The table lists the linear thermal expansion coefficient at 300 K, Fermi velocity, density of states near the Fermi level and maximum zone-centre phonon frequency without LO shift of 8 crystals with the Heusler structure that contain palladium. All values were calculated with PBEsol in VASP.

| crystal | linear thermal expansion at 300 K (×10⁻⁶/K) | mean Fermi velocity (×10⁵ m/s) | DOS within 0.2 eV of the Fermi level (states/eV per atom) | max. phonon at Γ, no LO shift (cm⁻¹) |
|---|---|---|---|---|
| TiAlPd2 | 12.1 | 3.0 | 0.9 | 273 |
| HfAlPd2 | 11.8 | 4.7 | 0.6 | 242 |
| HfInPd2 | 11.8 | 4.6 | 0.6 | 157 |
| YInPd2 | 15.3 | 6.6 | 0.5 | 175 |
| ScPd2Sn | 15.1 | 4.9 | 0.5 | 211 |
| ScAlPd2 | 13.1 | 6.4 | 0.5 | 272 |
| LiPd2Sn | 13.8 | 8.6 | 0.4 | 360 |
| LiIn2Pd | 19.4 | 10.5 | 0.3 | 314 |

- Now group the crystals. Those that contain aluminium number 3. Their linear thermal expansion coefficient at 300 K averages 12.3 ×10⁻⁶/K, against 15.1 ×10⁻⁶/K for the others.
- Sort the crystals by density of states near the Fermi level. The linear thermal expansion coefficient at 300 K then mostly falls. So a higher density of states near the Fermi level tends to mean a smaller linear thermal expansion coefficient at 300 K.
- The trend has exceptions. One is YInPd2. Its density of states near the Fermi level is 0.5 states/eV per atom, above the 0.4 states/eV per atom of LiPd2Sn. But its linear thermal expansion coefficient at 300 K, 15.3 ×10⁻⁶/K, is larger than the 13.8 ×10⁻⁶/K of LiPd2Sn.